**The mean nearest-neighbour distance and formation energy of crystals that contain zinc as calculated**

Listed here are the mean nearest-neighbour distance and formation energy of 19 crystals that contain zinc, each value calculated with PET-OMat-S in UPET.

```
crystal      structure  mean nearest-neighbour distance (Å)  formation energy (eV/atom)
La2ZnAg2Sn          Pc                                2.856                      -0.438
Mg3Zn2CdTe6         Cm                                2.738                      -0.667
ScZnPd            Cmcm                                2.713                      -0.708
Zn2AuPd        Heusler                                2.706                      -0.390
Zn5FeTe6          P3m1                                2.673                      -0.337
Y3ZnTlAs2P2       Cmm2                                2.667                      -0.793
MnZn3Te3Se        Amm2                                2.593                      -0.449
ZnCd2HgSe4          Cm                                2.590                      -0.526
Zn2Hg2TeSe3       Fmm2                                2.580                      -0.396
ZnCu2           I4/mmm                                2.568                      -0.057
ZnSnAs2            R3m                                2.545                      -0.153
ZnCd2Hg2S5        Imm2                                2.518                      -0.458
ZnNi2Cu        Heusler                                2.469                      -0.118
Mg3Zn3Se4S2      P-4m2                                2.465                      -1.008
Na2Zn2TeC         Pmm2                                2.405                       0.046
Zn4SeS3           P3m1                                2.372                      -0.783
ZnP2          P4_32_12                                2.251                      -0.246
Mg3Zn3Al4N8         C2                                1.955                      -0.738
ZnSiN2             R3m                                1.792                      -0.532
```

Of the crystals listed, Na2Zn2TeC has the highest formation energy (0.046 eV/atom) and Mg3Zn3Se4S2 the lowest formation energy (-1.008 eV/atom). There is no clear tendency linking the mean nearest-neighbour distance with the formation energy among these crystals.